## Calculated maximum gap near the Fermi level and maximum atomic spin moment for point defects in crystals that contain oxygen

For this part of the report, 15 point defects in crystals that contain oxygen were calculated with PBEsol in GPAW, and their maximum gap near the Fermi level and maximum atomic spin moment are given in the table.

| crystal | crystal structure | defect | max. gap near the Fermi level (eV) | max. spin moment of an atom (μB) |
|---|---|---|---|---|
| HfO2 | P2_1/c | Nb-doped, cell of 24 atoms | 3.1 | 0.64 |
| BPO4 | I-4 | P vacancy, cell of 29 atoms | 5.7 | 0.12 |
| YIO | – | F-doped, sheet, cell of 24 atoms | 3.5 | 0.05 |
| Ba2CuBrO2 | R-3m | Ba vacancy, cell of 23 atoms | 2.5 | 0.26 |
| Ba2SrTi3O9 | Amm2 | Ti vacancy (site 1 of 2), cell of 29 atoms | 2.2 | 0.37 |
| LaYO3 | P3m1 | Zr-doped, cell of 30 atoms | 3.2 | 0.15 |
| MgCrO4 | Cmcm | 25% Nb | 2.3 | 0.13 |
| MgHfO3 | R3c | Hf vacancy, cell of 39 atoms | 4.5 | 0.40 |
| BaAlBO3F2 | P-62c | 25% La | 6.1 | 0.40 |
| GeSnO4 | P-42_1m | Ge vacancy, cell of 23 atoms | 1.3 | 0.40 |
| MgZnO2 | R-3m | Mg vacancy, cell of 27 atoms | 2.7 | 0.11 |
| SiO2 | P4_12_12 | Bi-doped, cell of 24 atoms | 4.0 | 0.18 |
| Si2SnO6 | C2 | V-doped, cell of 36 atoms | 3.2 | 0.89 |
| La2LuY3O9 | P3m1 | Y vacancy (site 3 of 3), cell of 44 atoms | 4.0 | 0.15 |
| CaCr2O4 | spinel | Pt-doped, cell of 28 atoms | 0.6 | 2.71 |

BaAlBO3F2 with 25% La had the largest maximum gap near the Fermi level of all the crystals, 6.1 eV, whereas the maximum gap near the Fermi level of Pt-doped CaCr2O4 was the smallest, 0.6 eV. No clear relation between maximum atomic spin moment and maximum gap near the Fermi level could be seen in this table.